### Results for crystals that contain lead: bulk modulus, formation energy and minimum optical phonon frequency

Below are the bulk modulus, formation energy and minimum optical phonon frequency for 6 crystals that contain lead. I obtained every value from PBEsol calculations run in the unnamed plane-wave code.

<table>
<tr><th>crystal</th><th>structure</th><th>bulk modulus (GPa)</th><th>formation energy (eV/atom)</th><th>min. optical phonon at Γ (cm⁻¹)</th></tr>
<tr><td>ZrHf2Pb3O9</td><td>Cm</td><td>136</td><td>-2.56</td><td>33.39</td></tr>
<tr><td>SrPbO2</td><td>P-3m1</td><td>93</td><td>-1.82</td><td>43.85</td></tr>
<tr><td>ThPb2</td><td>P4/nmm</td><td>68</td><td>-0.19</td><td>32.60</td></tr>
<tr><td>Hg3PbTe4</td><td>P-43m</td><td>37</td><td>-0.09</td><td>10.44</td></tr>
<tr><td>CaPbH4</td><td>Pmn2_1</td><td>40</td><td>-0.09</td><td>24.15</td></tr>
<tr><td>SnPb3</td><td>C2/m</td><td>49</td><td>0.00</td><td>22.58</td></tr>
</table>

Of the crystals in the table, SnPb3 has the highest formation energy (0.00 eV/atom) and ZrHf2Pb3O9 the lowest formation energy (-2.56 eV/atom). I see a general tendency for a higher minimum optical phonon frequency to go with a lower formation energy. I note an exception in SrPbO2 compared with ZrHf2Pb3O9: its minimum optical phonon frequency is higher (43.85 cm⁻¹ versus 33.39 cm⁻¹), while its formation energy is higher (-1.82 eV/atom versus -2.56 eV/atom).